# Minimum direct gaps of crystals that contain bromine from calculation

Using Elk 10.4.9 with LDA, the minimum direct gaps were calculated for 12 crystals that contain bromine, and the table below presents them side by side. Before these calculations, the crystal structures had been relaxed with a different method, namely PBEsol. The mean atomic mass given in the table is not a result of the calculations but follows directly from the chemical formula.

```
crystal,structure,mean atomic mass (u),minimum direct gap (eV)
K2BrCl,R-3m,48.4,4.27
CuBr,zinc blende,71.7,0.37
Ca2PBr,R-3m,47.8,1.65
CsBr,zinc blende,106.4,4.03
Li2BrCl,P3m1,32.3,4.80
BaBrF,P4/nmm,78.7,4.57
RbBr,rock salt,82.7,3.96
CsInBrCl,P4mm,90.8,2.70
CsBr,P6_3/mmc,106.4,3.88
CsBr,CsCl type,106.4,4.24
Ag2BrCl,P3m1,82.8,0.79
RbBr2Cl,P4/mmm,70.2,1.53
```

Li2BrCl stands out with a minimum direct gap of 4.80 eV, the largest in the table, while the minimum direct gap of CuBr, at 0.37 eV, is the smallest. The minimum direct gap does not appear to follow the mean atomic mass in any clear way for these crystals. A close similarity in mean atomic mass does not guarantee one in minimum direct gap. K2BrCl (48.4 u) and Ca2PBr (47.8 u) are a case in point, with a minimum direct gap of 4.27 eV and 1.65 eV.